Table of net spin moment per atom, density of states near the Fermi level, mean nearest-neighbour distance and degree of spin polarisation near the Fermi level: crystals of space group P-43m

This entry records net spin moment per atom, density of states near the Fermi level, mean nearest-neighbour distance and degree of spin polarisation near the Fermi level for 10 crystals of space group P-43m. None of the values are measured: each comes from a PBEsol calculation in VASP 6.6.1.

```
crystal   net moment per atom (μB)  DOS within 0.2 eV of the Fermi level (states/eV per atom)  mean nearest-neighbour distance (Å)  degree of spin polarisation (%)
Fe4N                          1.42                                                        1.2                                 1.76                               60
Co4N                          0.70                                                        1.1                                 1.74                               36
CrInF4                        0.50                                                        1.0                                 1.94                              100
KMnCu3S4                      0.33                                                        0.6                                 2.29                              100
Mn4Se3S                       2.40                                                        0.5                                 2.44                               43
Mg4ReN4                       0.21                                                        0.5                                 2.06                               40
KVCu3S4                       0.11                                                        0.5                                 2.31                              100
Li3CrS4                       0.12                                                        0.5                                 2.23                              100
VZn4N4                        0.11                                                        0.4                                 1.99                               70
Mg4VN4                        0.11                                                        0.3                                 2.04                               99
```

Averaged over the 3 crystals that contain vanadium, the net spin moment per atom is 0.11 μB. For the remainder the average is 0.81 μB. By and large, the net spin moment per atom rises with the density of states near the Fermi level. Crystals whose density of states near the Fermi level is higher tend to have a net spin moment per atom that is larger. It does not hold for CrInF4 against Mn4Se3S: density of states near the Fermi level 1.0 states/eV per atom against 0.5 states/eV per atom, but net spin moment per atom 0.50 μB against 2.40 μB, so the net spin moment per atom of CrInF4 is smaller.